## Computed formation energies for a set of crystals that contain germanium

For 12 crystals that contain germanium we collect here the formation energies, obtained from calculations with PBE in GPAW. Only the mean atomic mass is not a calculated quantity here. It is determined by the chemical formula.

\begin{tabular}{lrr}
\hline
crystal & formation energy (eV/atom) & mean atomic mass (u) \\
\hline
Si6Ge3Sn2C (Cm) & 0.26 & 52.99 \\
NiPdGe2 (Pmm2) & -0.27 & 77.59 \\
Ca2MgGe2Pb (I-4) & -0.29 & 76.15 \\
SiGeO4 (P2/c) & -2.01 & 27.45 \\
ZrGeO4 (Pc) & -2.49 & 37.98 \\
ZrHfSiGeO8 (I-4) & -2.77 & 41.54 \\
Al3GeB5 (Amm2) & 0.27 & 23.07 \\
Mg10GeBi (C2) & -0.03 & 43.72 \\
GeSnO3 (C2/c) & -1.41 & 47.87 \\
Sc2GeSeS3 (Imm2) & -1.31 & 48.24 \\
Si2GeC (Pmc2\_1) & 0.21 & 35.20 \\
In3Ge2BiSe8 (C222) & -0.28 & 95.03 \\
\hline
\end{tabular}

In this table, the formation energy and the mean atomic mass show no clear relation to each other.